Calculations with HSEsol in VASP 6.6.1 have now been completed for 14 crystals of space group P2, and the table presents the resulting band gaps. Prior to these calculations, the crystal structures had been relaxed with PBEsol. The mean atomic mass is given by the composition and is therefore independent of the calculations reported here.

```
crystal     mean atomic mass (u)  band gap (eV)
YScTa2O8                    52.0          5.734
Zn6AsP2Br3                  64.1          1.171
Zn2PBr                      60.4          1.187
ScCuW2O8                    50.3          1.698
HfSiGeO6                    41.7          6.182
Sc2TaNbO8                   41.0          5.224
Si2GeSnO8                   31.3          4.725
Zn2AsBr                     71.4          1.091
AlCuW2O8                    48.9          1.573
ZrSiGePbO8                  43.9          3.182
InCuW2O8                    56.2          1.478
ZrHfTiSnO8                  47.0          4.892
Si2GeSnSe8                  73.3          2.125
HfSiGePbO8                  51.2          3.134
```

Crystals with a higher mean atomic mass tend to have a smaller band gap, although the relation is not strict. One departure from the trend concerns YScTa2O8 and ZrSiGePbO8. With a mean atomic mass of 52.0 u, YScTa2O8 lies above ZrSiGePbO8 at 43.9 u, but its band gap, 5.734 eV, is larger than that of ZrSiGePbO8, 3.182 eV. A distinction can be drawn between the 3 crystals that contain bromine, with a mean band gap of 1.150 eV, and the rest, with 3.632 eV.